Cohesive energies across crystals of two elements, as calculated

For 13 crystals of two elements, the cohesive energies were calculated with PBE in the unnamed plane-wave code, and the table gathers the results. No calculation is behind the mean atomic mass. The formula of each crystal determines it.

| crystal | mean atomic mass (u) | cohesive energy (eV/atom) |
|---|---|---|
| Zr2Si (I4/mcm) | 70.18 | 6.4 |
| ZrRu (CsCl type) | 96.15 | 7.1 |
| Ni3Ge (Pm-3m) | 62.18 | 4.8 |
| CdS (Fm-3m) | 72.23 | 2.4 |
| CoSb (NiAs type) | 90.35 | 4.0 |
| BSi (P6_3mc) | 19.45 | 5.0 |
| Na2Te (antifluorite) | 57.86 | 2.5 |
| MgTe (P6_3/mmc) | 75.95 | 2.8 |
| Rb2S (antifluorite) | 67.67 | 2.5 |
| BiTe (R-3m) | 168.29 | 2.5 |
| HgF2 (fluorite) | 79.53 | 2.2 |
| Ge3Si (I4/mmm) | 61.49 | 3.5 |
| ScAu (CsCl type) | 120.96 | 4.4 |

In this table, cohesive energy and mean atomic mass show no clear relation. Those that contain tellurium, 3 in all, reach a mean cohesive energy of 2.6 eV/atom, while the remaining crystals average 4.2 eV/atom.